Table of electron affinity, minimum direct gap, mean nearest-neighbour distance and surface energy for films with (11-20) faces

The table below lists the electron affinity, minimum direct gap, mean nearest-neighbour distance and surface energy of 11 films with (11-20) faces. All values were calculated with PBEsol in GPAW 26.7.0.

| crystal | crystal structure | film | electron affinity (eV) | minimum direct gap (eV) | mean nearest-neighbour distance (Å) | surface energy (J/m²) |
|---|---|---|---|---|---|---|
| LuYO3(11-20) | P6_3/mmc | 7.3 Å | 1.84 | 2.6 | 2.11 | 1.273 |
| AlBN2(11-20) | R3m | 5.7 Å | 2.69 | 2.8 | 1.55 | 0.924 |
| Al2CO(11-20) | P-6m2 | 5.2 Å | 3.13 | 2.5 | 1.94 | 1.421 |
| AgBiS2(11-20) | R-3m | 4.0 Å | 3.49 | 1.3 | 2.41 | 0.326 |
| Cd2TeSe(11-20) | P3m1 | 4.4 Å | 3.53 | 2.2 | 2.60 | 0.230 |
| LiBC(11-20) | P6_3/mmc | 4.1 Å | 3.75 | 0.8 | 1.70 | 3.199 |
| AlInSbAs(11-20) | R3m | 8.7 Å | 4.06 | 1.0 | 2.54 | 0.574 |
| Al3As2P(11-20) | P3m1 | 7.9 Å | 4.40 | 1.3 | 2.39 | 0.842 |
| Hg2SeS(11-20) | P3m1 | 6.4 Å | 4.45 | 1.2 | 2.52 | 0.204 |
| Si2GeC(11-20) | P3m1 | 3.5 Å | 4.47 | 0.3 | 1.92 | 0.786 |
| NbCuO3(11-20) | R-3c | 10.3 Å | 4.72 | 0.9 | 1.88 | 0.721 |

I found that a larger minimum direct gap usually went together with a smaller electron affinity. This did not hold for Hg2SeS(11-20) and LiBC(11-20). The minimum direct gap of Hg2SeS(11-20) was larger, 1.2 eV against 0.8 eV, yet its electron affinity was larger, 4.45 eV against 3.75 eV. At the top end, the minimum direct gap of AlBN2(11-20) was 2.8 eV. At the bottom end was Si2GeC(11-20), with a minimum direct gap of 0.3 eV.